Mean nearest-neighbour distance and surface energy in a set of films that contain titanium

Here I have collected mean nearest-neighbour distance and surface energy for 16 films that contain titanium. All values were calculated with PBE, using the unnamed plane-wave code.

| crystal | crystal structure | film | mean nearest-neighbour distance (Å) | surface energy (J/m²) |
|---|---|---|---|---|
| TiS2(010) | Pca2_1 | 11.8 Å | 2.337 | 0.273 |
| TiV3O8(001) | Immm | 9.8 Å | 1.869 | 0.369 |
| TiO2(001) | P2_1/c | 5.0 Å | 1.815 | 0.494 |
| TiZnO3(010) | Pna2_1 | 10.2 Å | 1.894 | 0.997 |
| TiGe(0001) | P6_3/mmc | 10.1 Å | 2.524 | 1.199 |
| TiC(001) | rock salt | 12.9 Å | 2.126 | 1.624 |
| Ti2AlGa(110) | Pmmm | 9.3 Å | 2.774 | 1.625 |
| TiAl3(100) | I4/mmm | 5.8 Å | 2.757 | 1.709 |
| TiAl2CoPt2(010) | Amm2 | 3.9 Å | 2.356 | 1.725 |
| Ti3Au(111) | Cu3Au type | 13.9 Å | 2.857 | 1.788 |
| Ti5Nb(010) | Cm | 5.7 Å | 2.703 | 1.910 |
| TiPt8(001) | I4/mmm | 3.9 Å | 2.651 | 2.016 |
| Ti2AlN(11-20) | P6_3/mmc | 7.5 Å | 2.205 | 2.225 |
| Ti3Co2NiSi3(110) | Amm2 | 3.5 Å | 2.349 | 2.326 |
| TiTaAlC(11-20) | P-3m1 | 4.6 Å | 2.245 | 2.579 |
| Ti2N(001) | rutile | 9.1 Å | 2.019 | 2.684 |

Across these crystals, the surface energy does not follow the mean nearest-neighbour distance in any obvious way. The mean nearest-neighbour distance is largest for Ti3Au(111), with 2.857 Å, and smallest for TiO2(001), with 1.815 Å. TiS2(010) and Ti3Co2NiSi3(110) are almost equal in mean nearest-neighbour distance, at 2.337 Å and 2.349 Å, but clearly apart in surface energy, at 0.273 J/m² and 2.326 J/m².